Listed in this table are 6 point defects in crystals that contain zinc, together with their change in volume per atom and distance to the site's neighbours. All values were calculated with revPBE using SIESTA.

```
crystal     crystal structure                                                               defect  change in volume (%)  mean distance to neighbours (Å)
MgZnO2                 P4/mmm  Cu-doped, −1.5% biaxial strain in the (001) plane, cell of 32 atoms                  0.53                            2.153
MgZn4O5                   R3m                                                             8.33% Ga                  0.80                            1.942
Zn3CdSe2S2               P3m1                                                             16.7% Al                  1.37                            2.430
ZnS                    P6_3mc                                                             6.25% Ga                  1.80                            2.506
Zn6SeS5                  P3m1                                                                5% Cl                  1.84                            2.630
Zn7Ag3                   P3m1                                                             4.76% Sn                  2.67                            2.937
```

In general, a larger change in volume per atom is accompanied by a larger distance to the site's neighbours, though the relation is not strict. An exception is found in MgZn4O5 with 8.33% Ga and Cu-doped MgZnO2. The change in volume per atom of MgZn4O5 with 8.33% Ga is larger (0.80 % against 0.53 %), but its distance to the site's neighbours, at 1.942 Å, is smaller than that of Cu-doped MgZnO2, at 2.153 Å. The values of change in volume per atom lie between 0.53 %, found for Cu-doped MgZnO2, and 2.67 %, found for Zn7Ag3 with 4.76% Sn.